For each of 12 crystals that contain selenium, the table records the maximum atomic spin moment, degree of spin polarisation near the Fermi level and Fermi velocity as calculated with PBE in CP2K.

```
crystal           max. spin moment of an atom (μB)  degree of spin polarisation (%)  mean Fermi velocity (×10⁵ m/s)
KTiSeO (Pmm2)                                  1.2                            99.38                            1.67
FeSe (rock salt)                               3.4                            75.43                            2.22
TiCrSe2 (P-3m1)                                4.0                             1.32                            2.81
FeSe (NiAs type)                               2.6                            46.95                            3.05
Cr2TeSe (P-6m2)                                4.2                            74.80                            3.30
FePtSe2 (P-3m1)                                3.0                            47.70                            3.57
Mn2TeSe (P-6m2)                                4.4                            10.35                            3.80
CrAuSe2 (P-3m1)                                3.6                            38.66                            3.98
CrPtSe2 (P-3m1)                                3.6                            14.34                            4.26
Mn2TeSe (P4/mmm)                               4.8                             9.14                            4.59
MnCrSe2 (P4/mmm)                               4.8                            52.20                            5.31
MnCuSe2 (R-3m)                                 4.3                            96.34                            6.92
```

No crystal in the table exceeds the Fermi velocity of MnCuSe2, which is 6.92 ×10⁵ m/s, and none falls below that of KTiSeO, which is 1.67 ×10⁵ m/s. On the whole, the maximum atomic spin moment is larger where the Fermi velocity is higher. One exception is FePtSe2: its Fermi velocity of 3.57 ×10⁵ m/s is higher than the 2.81 ×10⁵ m/s of TiCrSe2, but its maximum atomic spin moment, 3.0 μB, is smaller than that of TiCrSe2, 4.0 μB.